### Calculated change in volume per atom and distance to the site's neighbours for point defects in crystals that contain lanthanum

Calculated with MACE-MPA-0 in MACE: change in volume per atom and distance to the site's neighbours of 8 point defects in crystals that contain lanthanum.

| crystal | crystal structure | defect | change in volume (%) | mean distance to neighbours (Å) |
|---|---|---|---|---|
| BaLaGaO4 | P2_12_12_1 | Ge-doped, cell of 28 atoms | 0.042 | 1.79 |
| La2AlFeO6 | C2/m | 4.17% N | −0.100 | 1.97 |
| LaGaSe2O | Pca2_1 | Ge-doped, cell of 40 atoms | −0.211 | 2.58 |
| LaTiSi2 | Pmc2_1 | 12.5% Nb | −0.030 | 2.68 |
| La2CuO4 | I4/mmm | Cl-doped, cell of 35 atoms | 2.743 | 2.71 |
| La5YO9 | R3 | P-doped, cell of 30 atoms | 5.100 | 2.76 |
| LaPd2Sb2 | P4/nmm | 12.5% Pb | 0.844 | 2.79 |
| CsLaNF | R3m | S-doped, cell of 28 atoms | 7.509 | 2.97 |

The distance to the site's neighbours ranges from 1.79 Å for Ge-doped BaLaGaO4 to 2.97 Å for S-doped CsLaNF. As a rule, where the distance to the site's neighbours is larger, the change in volume per atom is larger too. The tendency does not always hold. For Ge-doped LaGaSe2O, the distance to the site's neighbours is larger than for Ge-doped BaLaGaO4 (2.58 Å against 1.79 Å), and still its change in volume per atom is smaller (−0.211 % against 0.042 %). Averaged over the 5 crystals that contain oxygen, the distance to the site's neighbours comes to 2.36 Å. Over the others it comes to 2.81 Å.